**Computed band gap and effective electron mass for a set of crystals of four elements**

Using VASP, we computed the band gap and effective electron mass of 7 crystals of four elements at the PBE level. The results are listed in the table.

| crystal | structure | band gap (eV) | electron mass (mₑ) |
|---|---|---|---|
| Na2NbPS6 | R3 | 0.534 | 0.852 |
| BeCdSeS | Cm | 1.656 | 0.197 |
| ZrHf2TiO8 | I-42m | 3.323 | 2.748 |
| Al3Ga3Sb2As4 | Cm | 0.448 | 0.045 |
| Sc2GaInO6 | R32 | 3.072 | 0.384 |
| AlGa4In3N8 | R-3m | 0.506 | 0.298 |
| BaPbI2F2 | R-3m | 2.327 | 0.754 |

A larger effective electron mass is, for most of the crystals, accompanied by a larger band gap. Comparing Na2NbPS6 and Sc2GaInO6 shows a deviation from this behaviour, since Na2NbPS6 combines a larger effective electron mass (0.852 mₑ against 0.384 mₑ) with a band gap that is smaller (0.534 eV against 3.072 eV). Among the crystals considered, ZrHf2TiO8 has the largest effective electron mass (2.748 mₑ), whereas Al3Ga3Sb2As4 has the smallest effective electron mass (0.045 mₑ). The mean effective electron mass is 0.242 mₑ among the 3 crystals that contain gallium and 1.138 mₑ among the remaining ones.